### Calculated volume per atom and width of the top valence band of crystals with the rock-salt structure

The unnamed code was used with PBE to calculate the volume per atom and width of the top valence band of 13 crystals with the rock-salt structure. The table gives the results. Mean atomic mass depends only on the formula. It is not a result of the calculations.

```
crystal	volume per atom (Å³)	mean atomic mass (u)	top valence band width (eV)
PbSe	30.05	143.1	2.9
PbS	27.12	119.6	3.2
BaS	33.21	84.7	1.0
BaO	21.64	76.7	1.4
MgSe	20.89	51.6	2.5
KF	19.91	29.0	0.3
MgS	17.88	28.2	2.3
CaO	14.09	28.0	1.2
NaF	12.99	21.0	0.5
BeS	12.40	20.5	4.0
AlN	8.43	20.5	3.9
LiF	8.42	13.0	0.9
LiH	8.04	4.0	5.4
```

In width of the top valence band, LiH leads the table with 5.4 eV. KF comes last with 0.3 eV. Sorting by the width of the top valence band does not sort the volume per atom in any clear way.